We calculated the band gaps of 7 crystals of space group P-43m that contain antimony. The method was LDA. The calculations ran in GPAW. Before these calculations, all structures were relaxed with r2SCAN. The mean atomic mass comes from the formula alone. No calculation was needed for it.

```
crystal	mean atomic mass (u)	band gap (eV)
Al3InSb4	85	0.78
In4Sb3As	112	0.00
Nb2Cd3Sb4	112	0.00
Ta4Fe4Bi3Sb	141	0.84
Ga4BiSb3	107	0.00
B4Sb3P	55	0.82
V4Fe4BiSb3	83	0.24
```

Sort the crystals by mean atomic mass. The band gap then follows no clear trend. Expect the band gaps from LDA to be smaller than measured ones, as is usual.